Results for crystals that contain silver: density of states near the Fermi level and mean nearest-neighbour distance

The following 10 crystals that contain silver were calculated with RPBE. The program was VASP. The table shows their density of states near the Fermi level and mean nearest-neighbour distance. The mean atomic mass is not a result of the calculations. It follows directly from the formula.

| crystal | structure | DOS within 0.2 eV of the Fermi level (states/eV per atom) | mean atomic mass (u) | mean nearest-neighbour distance (Å) |
|---|---|---|---|---|
| GaAgSi | half-Heusler | 0.30 | 68.6 | 2.675 |
| TaAg | Cmmm | 0.71 | 144.4 | 2.782 |
| AgW | Cmmm | 0.70 | 145.9 | 2.722 |
| AgMo | Cmmm | 0.74 | 101.9 | 2.677 |
| AgRe | Cmmm | 0.79 | 147.0 | 2.722 |
| TaAgRu2 | Heusler | 1.38 | 122.7 | 2.746 |
| LaZnAg | P-6m2 | 0.80 | 104.1 | 2.965 |
| Ag2AuSb | P3m1 | 0.35 | 133.6 | 2.975 |
| CuAgSn2 | Pnnm | 0.36 | 102.2 | 2.755 |
| AgSbSe2 | P4/mmm | 0.30 | 96.9 | 2.854 |

Among these crystals, the mean nearest-neighbour distance of Ag2AuSb is largest, namely 2.975 Å. That of GaAgSi is smallest, namely 2.675 Å. No clear connection between the mean atomic mass and the mean nearest-neighbour distance can be seen here.